For 8 point defects in crystals that contain cobalt I computed defect formation energy and outward shift of the neighbours at the SevenNet-l3i5 level in SevenNet. The table gives the values.

```
crystal   crystal structure                                                defect  defect formation energy (eV)  mean outward shift of neighbours (Å)
CoNi3Si8               Pmmm            Ni vacancy (site 1 of 2), cell of 23 atoms                         1.426                                 −0.12
Fe3Co2               I4/mmm  Fe vacancy (next to 4 Co and 4 Fe), cell of 24 atoms                         2.266                                 −0.08
FeCo3            Cu3Au type                          Fe vacancy, cell of 31 atoms                         1.870                                 −0.05
Al6CoPt3               P3m1     Co-on-Al antisite (site 4 of 6), cell of 30 atoms                         1.874                                 −0.04
MnGaCo2             Heusler                          Mn vacancy, cell of 31 atoms                         2.159                                 −0.02
EuAl9Co2             P6/mmm                          Co vacancy, cell of 23 atoms                         2.088                                 −0.01
HfCo2Si2             I4/mmm                   Co-on-Hf antisite, cell of 25 atoms                         3.155                                  0.01
GaFe2Co3             P4/mmm                   Ga-on-Fe antisite, cell of 24 atoms                        −0.711                                  0.03
```

In this table, knowing the outward shift of the neighbours of a crystal tells me little about its defect formation energy. The largest outward shift of the neighbours in the table belongs to the Ga-on-Fe antisite in GaFe2Co3 (0.03 Å), the smallest to the Ni vacancy in CoNi3Si8 (−0.12 Å). The pure elements serve as the source and sink of exchanged atoms, and the defects are neutral.